This table gives the mean nearest-neighbour distance and band gap of 9 films that contain zinc. Every value was computed with PBEsol using VASP.

| crystal | crystal structure | film | mean nearest-neighbour distance (Å) | band gap (eV) |
|---|---|---|---|---|
| BaZnO2(10-10) | P3_121 | 17.0 Å | 2.08 | 2.0 |
| Zn2Cd3O5(001) | – | 12 Å, Zn at the surface | 2.19 | 0.0 |
| ZnP2(001) | P4_32_12 | 18.4 Å | 2.22 | 1.4 |
| Zn5Se4S(100) | I-4m2 | 7.9 Å | 2.36 | 2.0 |
| SrZnAsF(100) | P4/nmm | 4.1 Å | 2.41 | 0.9 |
| Ce2ZnCu3(010) | Cm | 4.4 Å | 2.47 | 0.0 |
| ZnAlPd4(100) | Pmn2_1 | 8.1 Å | 2.52 | 0.0 |
| Mg2ZnPd(110) | P4/mmm | 6.8 Å | 2.71 | 0.0 |
| Mg2Zn(001) | C2/m | 21.3 Å | 2.75 | 0.0 |

Across the table, band gap mostly falls as mean nearest-neighbour distance increases, so a larger mean nearest-neighbour distance tends to mean a smaller band gap. Consider SrZnAsF(100) and Zn2Cd3O5(001). Although the mean nearest-neighbour distance of SrZnAsF(100) is larger (2.41 Å against 2.19 Å), its band gap is larger: 0.9 eV against 0.0 eV. Values of mean nearest-neighbour distance range from 2.08 Å for BaZnO2(10-10) up to 2.75 Å for Mg2Zn(001).